What follows is a table of 7 crystals of the CdI2 type that contain tellurium with their maximum zone-centre phonon frequency without LO shift, lattice parameter a and minimum optical phonon frequency. None of the values is measured. All were calculated at the rev-vdW-DF2 level using VASP.

```
crystal  max. phonon at Γ, no LO shift (cm⁻¹)  a (Å)  min. optical phonon at Γ (cm⁻¹)
TiTe2                                  266.18  3.752                               99
CoTe2                                  216.32  3.757                              110
NiTe2                                  213.84  3.863                               80
HfTe2                                  178.19  3.930                               95
PdTe2                                  177.29  4.073                               71
PtTe2                                  163.98  4.071                              100
SnTe2                                  138.65  4.360                              100
```

The lattice parameter a and the maximum zone-centre phonon frequency without LO shift tend to run against each other. Where the lattice parameter a is larger, the maximum zone-centre phonon frequency without LO shift is mostly lower. The tendency does not always hold. For PdTe2 the lattice parameter a is 4.073 Å, for PtTe2 it is 4.071 Å. The maximum zone-centre phonon frequency without LO shift of PdTe2 is 177.29 cm⁻¹, which is higher than the 163.98 cm⁻¹ of PtTe2.

No crystal in the table exceeds SnTe2 in lattice parameter a, which reaches 4.360 Å there, and none falls below TiTe2, at 3.752 Å. Consider the series NiTe2 3.863 Å, PdTe2 4.073 Å, PtTe2 4.071 Å. Only one element changes, moving down its group, and the lattice parameter a does not follow a single direction.